# Computed volume per atom, lattice parameter b and formation energy for crystals of space group Pm that contain sulfur

The table below lists the volume per atom, lattice parameter b and formation energy of 6 crystals of space group Pm that contain sulfur, calculated at the PBE+D3(BJ) level with VASP.

| crystal | volume per atom (Å³) | b (Å) | formation energy (eV/atom) |
|---|---|---|---|
| GeSnSe3S | 23.11 | 3.69 | -0.27 |
| ZrTaTe3S | 25.34 | 3.66 | -0.76 |
| Ta3WSe5S3 | 20.14 | 3.34 | -0.88 |
| NbMo3Se4S4 | 18.81 | 3.25 | -0.88 |
| TaMo3Te3S5 | 20.03 | 3.21 | -0.68 |
| Re2W2SeS7 | 17.53 | 3.14 | -0.63 |

Among the crystals in the table, GeSnSe3S has the largest lattice parameter b (3.69 Å), whereas Re2W2SeS7 has the smallest (3.14 Å). Across the table, the volume per atom generally follows the lattice parameter b: where the lattice parameter b is larger, the volume per atom is usually larger too. Not all pairs follow the trend. For GeSnSe3S, the lattice parameter b is larger than for ZrTaTe3S (3.69 Å against 3.66 Å), while the volume per atom of GeSnSe3S (23.11 Å³) is smaller than that of ZrTaTe3S (25.34 Å³).